The table lists the maximum zone-centre phonon frequency without LO shift, shear modulus and minimum optical phonon frequency of 13 crystals of space group P2/m. We calculate all values with PET-MAD-S 1.6 in UPET.

| crystal | max. phonon at Γ, no LO shift (cm⁻¹) | shear modulus (GPa) | min. optical phonon at Γ (cm⁻¹) |
|---|---|---|---|
| ScAl2InN4 | 709.1 | 155.31 | 175.6 |
| Sc5AlN6 | 705.3 | 163.83 | 174.1 |
| ZrNbMo2 | 234.7 | 52.35 | 131.3 |
| Ti3WO8 | 730.9 | 102.04 | 105.1 |
| TaMo5 | 217.4 | 94.35 | 103.1 |
| ReW3 | 194.3 | 109.90 | 100.7 |
| YGa2InN4 | 653.5 | 82.46 | 92.5 |
| NbVMo2O8 | 697.3 | 114.29 | 71.0 |
| AlAgB4C4 | 1206.5 | 76.45 | 47.2 |
| MgInS2I | 354.2 | 13.29 | 36.2 |
| Cs5RbI6 | 76.5 | 7.97 | 29.1 |
| Al3SbAs2 | 309.9 | 39.29 | -59.0 |
| Na2LiBi3S6 | 315.5 | 33.63 | -152.7 |

Of all the crystals here, Sc5AlN6 shows the highest shear modulus, at 163.83 GPa, while Cs5RbI6 shows the lowest shear modulus, at 7.97 GPa. Most crystals follow one pattern here: the higher the minimum optical phonon frequency, the higher the shear modulus. ZrNbMo2 does not follow this trend. Its minimum optical phonon frequency is higher than that of NbVMo2O8 (131.3 cm⁻¹ against 71.0 cm⁻¹), but its shear modulus is lower (52.35 GPa against 114.29 GPa). A minus sign in front of a phonon frequency in this table marks an imaginary frequency, and this means the structure is not stable in this form.